### Table of mean nearest-neighbour distance, surface energy, density of states near the Fermi level and net spin moment per atom for films with (010) faces

Below you will find 9 films with (010) faces, each with its mean nearest-neighbour distance, surface energy, density of states near the Fermi level and net spin moment per atom as calculated in Quantum ESPRESSO with PBE.

| crystal | crystal structure | film | mean nearest-neighbour distance (Å) | surface energy (J/m²) | DOS within 0.2 eV of the Fermi level (states/eV per atom) | net moment per atom (μB) |
|---|---|---|---|---|---|---|
| FeCo(010) | Cmmm | 16.1 Å | 2.43 | 2.25 | 0.88 | 2.246 |
| MnIrSi(010) | Pnma | 5.8 Å | 2.43 | 2.13 | 0.68 | 1.259 |
| ZrTiCrN3(010) | Imm2 | 6.6 Å | 2.10 | 1.11 | 0.37 | 0.387 |
| FeCoB(010) | Ima2 | 10.1 Å | 2.04 | 3.11 | 0.83 | 1.111 |
| VBiN2F2(010) | Cmmm | 7.5 Å | 2.01 | 0.10 | 0.46 | 0.022 |
| TiTaO4(010) | Cmmm | 10.2 Å | 1.97 | 0.45 | 0.43 | 0.126 |
| MgCu2O3(010) | Pmmn | 9.5 Å | 1.96 | 1.22 | 0.45 | 0.111 |
| TiRuO4(010) | Cmmm | 10.0 Å | 1.92 | 0.57 | 0.46 | 0.257 |
| FeCoB2(010) | Pmc2_1 | 3.9 Å | 1.86 | 2.77 | 0.96 | 0.815 |

Of the crystals in the table, FeCo(010) has the largest net spin moment per atom (2.246 μB) and VBiN2F2(010) the smallest net spin moment per atom (0.022 μB). The net spin moment per atom and the surface energy mostly move together in this table, with a larger net spin moment per atom usually meaning a higher surface energy. Compare FeCo(010) with FeCoB(010): the net spin moment per atom is 2.246 μB for FeCo(010) and 1.111 μB for FeCoB(010), so FeCo(010) has the larger net spin moment per atom. Even so, its surface energy of 2.25 J/m² is lower than the 3.11 J/m² of FeCoB(010). The 3 crystals that contain iron have a mean net spin moment per atom of 1.391 μB, the others one of 0.360 μB.